# Crystals of space group P-43m: band gap, formation energy and mean nearest-neighbour distance

This report covers 11 crystals of space group P-43m. Their band gap, formation energy and mean nearest-neighbour distance were obtained from PBE calculations carried out with the unnamed code. We list the mean atomic mass as well, but it is fixed by the formula and not computed in these runs.

| crystal | mean atomic mass (u) | band gap (eV) | formation energy (eV/atom) | mean nearest-neighbour distance (Å) |
|---|---|---|---|---|
| Mn4Al4CoNi3Si4 | 42.2 | 0.0 | −0.417 | 2.434 |
| Al7GaAu4 | 87.2 | 0.0 | −0.411 | 2.619 |
| ZnCd3O4 | 58.3 | 0.0 | −1.086 | 2.090 |
| Ca4MgGe4Pb3 | 91.4 | 0.0 | −0.289 | 3.042 |
| Mg3Cd3As4 | 71.0 | 0.0 | −0.217 | 2.719 |
| ZnHg3Se4 | 122.9 | 0.0 | −0.326 | 2.581 |
| Zn3CdO4 | 46.6 | 0.3 | −1.287 | 2.035 |
| Ag4SO | 79.9 | 0.7 | −0.091 | 2.136 |
| Ti4Co4Sb3As | 72.3 | 1.1 | −0.677 | 2.505 |
| TaCu3S4 | 62.5 | 1.9 | −0.629 | 2.341 |
| Na3CuI4 | 80.0 | 2.1 | −1.035 | 2.826 |

Crystals with a larger mean nearest-neighbour distance tend to have a higher mean atomic mass as well, though this is not a strict rule. The tendency does not hold for Na3CuI4 and ZnHg3Se4. The mean nearest-neighbour distance of Na3CuI4 is larger, 2.826 Å compared with 2.581 Å, but its mean atomic mass, 80.0 u, is lower than that of ZnHg3Se4, 122.9 u. Another exception appears when Mn4Al4CoNi3Si4 is compared with ZnCd3O4. Although Mn4Al4CoNi3Si4 has the larger mean nearest-neighbour distance of the two (2.434 Å versus 2.090 Å), its mean atomic mass of 42.2 u is lower than the value of 58.3 u found for ZnCd3O4. The largest mean nearest-neighbour distance belongs to Ca4MgGe4Pb3 (3.042 Å), the smallest mean nearest-neighbour distance to Zn3CdO4 (2.035 Å).